Worked example: band gap, density of states near the Fermi level, lattice parameter a and Fermi velocity of crystals with the rock-salt structure

In the table that follows, each of 8 crystals with the rock-salt structure is listed with its band gap, density of states near the Fermi level, lattice parameter a and Fermi velocity, as calculated in the unnamed plane-wave code with r2SCAN+rVV10.

```
crystal,band gap (eV),DOS within 0.2 eV of the Fermi level (states/eV per atom),a (Å),mean Fermi velocity (×10⁵ m/s)
ThSb,0.0,0.69,6.351,6.41
CdTe,0.0,0.34,6.045,5.11
HgS,0.0,0.42,5.485,5.39
TiN,0.0,0.40,4.225,7.34
TaC,0.0,0.30,4.454,10.26
HgTe,0.0,0.56,6.048,7.97
BiI,0.0,0.80,6.666,11.06
HfN,0.0,0.30,4.515,11.14
```

- There is a general tendency for the density of states near the Fermi level to be higher in crystals whose lattice parameter a is larger, even if not every pair follows it.
- A case that runs against it is HfN, whose lattice parameter a of 4.515 Å exceeds the 4.225 Å of TiN, while its density of states near the Fermi level of 0.30 states/eV per atom is lower than the value for TiN, 0.40 states/eV per atom.
- The lattice parameter a ranges from 4.225 Å for TiN up to 6.666 Å for BiI.